Crystals that contain zinc: volume per atom, band gap and density

For 9 crystals that contain zinc, the volume per atom, band gap and density were calculated with WC in SIESTA 5.4.2. The results are listed in the table below. The mean atomic masses are determined by the formulas, not by the calculations.

<table>
<tr><th>crystal</th><th>structure</th><th>mean atomic mass (u)</th><th>volume per atom (Å³)</th><th>band gap (eV)</th><th>density (g/cm³)</th></tr>
<tr><td>HfZnO3</td><td>R-3</td><td>58.4</td><td>11.4</td><td>4.1</td><td>8.5</td></tr>
<tr><td>Mg3ZnO4</td><td>Cmmm</td><td>25.3</td><td>9.6</td><td>3.3</td><td>4.4</td></tr>
<tr><td>Mg3Zn5O8</td><td>Pm</td><td>33.0</td><td>12.4</td><td>1.6</td><td>4.4</td></tr>
<tr><td>ZnSiP2</td><td>I-42d</td><td>38.9</td><td>19.1</td><td>1.2</td><td>3.4</td></tr>
<tr><td>ZnCd3Te2S2</td><td>Pm</td><td>90.2</td><td>28.2</td><td>0.2</td><td>5.3</td></tr>
<tr><td>NaZnH3</td><td>cubic perovskite</td><td>18.3</td><td>9.7</td><td>0.0</td><td>3.1</td></tr>
<tr><td>YZn</td><td>CsCl type</td><td>77.1</td><td>21.7</td><td>0.0</td><td>5.9</td></tr>
<tr><td>Zn3TeSe2</td><td>P-3m1</td><td>80.3</td><td>19.6</td><td>0.0</td><td>6.8</td></tr>
<tr><td>HfZn3</td><td>I4/mmm</td><td>93.7</td><td>15.3</td><td>0.0</td><td>10.1</td></tr>
</table>

- With some exceptions, the crystals with higher densities are also those with higher mean atomic masses.
- Compare HfZnO3 (density 8.5 g/cm³, mean atomic mass 58.4 u) with ZnCd3Te2S2 (density 5.3 g/cm³, mean atomic mass 90.2 u). The density is higher for HfZnO3, but the mean atomic mass is lower, contrary to the tendency.
- The atoms of ZnCd3Te2S2 are heavier, yet ZnCd3Te2S2 is less dense than HfZnO3. The reason is the volume per atom: 28.2 Å³ for ZnCd3Te2S2 against 11.4 Å³ for HfZnO3. Density is mean atomic mass divided by volume per atom, so the extra volume more than offsets the extra mass.
- No crystal in the table exceeds the density of HfZn3, which is 10.1 g/cm³, and none falls below that of NaZnH3, which is 3.1 g/cm³.